The table below lists the density and volume per atom of 13 crystals with the diamond structure, all calculated with revPBE in VASP.

```
crystal	density (g/cm³)	volume per atom (Å³)
Fe	6.3	14.62
Ni	5.7	17.01
V	4.4	19.40
Mo	6.8	23.44
Ti	3.3	24.29
Ge	4.9	24.37
Sn	5.2	37.75
Sc	1.9	39.05
Cd	4.6	40.79
Mg	1.0	41.91
Pb	7.6	45.39
Te	4.4	47.71
Tl	7.1	48.13
```

Of all the crystals in the table, Tl has the largest volume per atom at 48.13 Å³, while Fe has the smallest at 14.62 Å³. No clear trend links the volume per atom to the density in the data shown here. Mean atomic mass divided by volume per atom gives the density, and for masses in u and volumes in Å³ the conversion to g/cm³ is a factor of 1.6605. Te and Tl have nearly the same volume per atom, 47.71 Å³ and 48.13 Å³, yet their density differs clearly, at 4.4 g/cm³ and 7.1 g/cm³.